We calculated the density, volume per atom and formation energy of 9 crystals that contain hafnium using PBE as implemented in the unnamed plane-wave code, and the results are collected in the following table.

```
crystal,density (g/cm³),volume per atom (Å³),formation energy (eV/atom)
Hf2N2O (Imm2),6.5,20.5,-1.97
HfTi2VS8 (Pmmm),4.0,20.3,-1.10
Zr2HfTiSi3Ge (Pm),6.8,17.3,-0.81
HfWSiGe (Pmmm),11.6,16.6,-0.06
ZrHf3N2 (Imma),11.5,15.7,-1.21
Hf4AlN3 (P6_3/mmc),11.8,13.8,-1.37
HfPdO3 (R-3),8.6,12.9,-1.85
ZrHf6TiN8 (Cm),11.8,11.6,-1.62
Hf2Nb5N7 (C2/m),9.8,11.1,-1.18
```

The formation energy is highest for HfWSiGe (−0.06 eV/atom) and lowest for Hf2N2O (−1.97 eV/atom). The data do not reveal a clear dependence of the volume per atom on the formation energy. The 5 crystals that contain nitrogen have a mean formation energy of −1.47 eV/atom, while the remaining ones average −0.96 eV/atom.